**Poisson's ratio, entropy at 298 K and Young's modulus across crystals that contain niobium**

Below are calculated values of the Poisson's ratio, entropy at 298 K and Young's modulus for 10 crystals that contain niobium. The method throughout was PET-OMAD-S, run in UPET 0.3.1.

| crystal | structure | Poisson's ratio | entropy at 298 K (J/(K·mol of atoms)) | Young's modulus (GPa) |
|---|---|---|---|---|
| Hf3NbB8 | P6/mmm | 0.16 | 14.6 | 473.82 |
| NbN | I4_1md | 0.24 | 15.9 | 457.00 |
| YNbO4 | C2/c | 0.31 | 19.0 | 169.45 |
| NbInO4 | P2/c | 0.34 | 19.3 | 164.50 |
| LiNbS2 | P6_3/mmc | 0.23 | 22.0 | 130.86 |
| Nb2BAs | P6_3/mmc | 0.24 | 23.0 | 279.56 |
| NbAsP | Cm | 0.25 | 26.1 | 203.16 |
| NbW | CsCl type | 0.37 | 33.4 | 171.68 |
| Nb6SnSb | Pm-3 | 0.31 | 34.3 | 178.83 |
| NbV | CsCl type | 0.46 | 34.7 | 40.38 |

Poisson's ratio and entropy at 298 K broadly go together here: a higher Poisson's ratio usually comes with a higher entropy at 298 K. Compare YNbO4 and Nb2BAs. Although YNbO4 has the higher Poisson's ratio (0.31, with 0.24 for Nb2BAs), its entropy at 298 K is lower, at 19.0 J/(K·mol of atoms) against 23.0 J/(K·mol of atoms).